Calculated shear modulus and Debye temperature of crystals that contain calcium

The shear modulus and Debye temperature of 9 crystals that contain calcium are collected here. Each value is the result of a calculation with PET-OMAD-S in UPET 0.3.1.

| crystal | structure | shear modulus (GPa) | elastic Debye temperature (K) |
|---|---|---|---|
| CaZnC2O6 | R-3 | 38.03 | 498.91 |
| Ca2WSeO8 | I-4 | 36.89 | 381.86 |
| Sr2CaSbN | P4/mmm | 42.60 | 339.91 |
| Ca2GaGe | Amm2 | 31.55 | 328.10 |
| Sr3CaSe4 | Pm-3m | 28.58 | 273.04 |
| CaAl2Se4 | I-4 | 13.80 | 214.12 |
| SrCa3 | Cu3Au type | 7.91 | 188.31 |
| CaBr2 | Pnnm | 10.04 | 178.19 |
| CaLa | P4/mmm | 6.16 | 124.97 |

Sr2CaSbN has the highest shear modulus in the table, 42.60 GPa. The lowest shear modulus belongs to CaLa, at 6.16 GPa. In most pairs of crystals, the one with the higher Debye temperature also has the higher shear modulus. CaZnC2O6 and Sr2CaSbN go against this. Although CaZnC2O6 has the higher Debye temperature of the two (498.91 K and 339.91 K), its shear modulus of 38.03 GPa is lower than the 42.60 GPa of Sr2CaSbN.